## Computed volume per atom and density of crystals of space group P4/mmm

Listed are 15 crystals of space group P4/mmm with their volume per atom and density, all calculated with PET-MAD-S 1.6 as implemented in UPET.

<table>
<tr><th>crystal</th><th>volume per atom (Å³)</th><th>density (g/cm³)</th></tr>
<tr><td>TiAlPt2</td><td>14.8</td><td>13.03</td></tr>
<tr><td>ZnAg</td><td>15.6</td><td>9.24</td></tr>
<tr><td>WGeO4</td><td>9.9</td><td>8.99</td></tr>
<tr><td>InTlSeS</td><td>24.9</td><td>7.18</td></tr>
<tr><td>ZnPbTeS</td><td>25.9</td><td>6.93</td></tr>
<tr><td>In2PN</td><td>16.8</td><td>6.78</td></tr>
<tr><td>V2NO</td><td>8.8</td><td>6.23</td></tr>
<tr><td>Ba2ScNbO6</td><td>14.0</td><td>6.02</td></tr>
<tr><td>CsLaNb2O7</td><td>15.7</td><td>5.49</td></tr>
<tr><td>LaScAl2O6</td><td>10.2</td><td>5.46</td></tr>
<tr><td>Zn4P2S</td><td>17.9</td><td>4.72</td></tr>
<tr><td>SrCaTi2O6</td><td>11.7</td><td>4.55</td></tr>
<tr><td>Mg3ZnO4</td><td>9.4</td><td>4.47</td></tr>
<tr><td>SrCaO2</td><td>15.7</td><td>4.23</td></tr>
<tr><td>Li2Mg4GaAg</td><td>18.0</td><td>3.33</td></tr>
</table>

The table gives no sign of a systematic relation between density and volume per atom. The density follows from two quantities: mean atomic mass in u and volume per atom in Å³. Their ratio, multiplied by 1.6605, is the density in g/cm³. The densities span 3.33 g/cm³ (Li2Mg4GaAg) to 13.03 g/cm³ (TiAlPt2).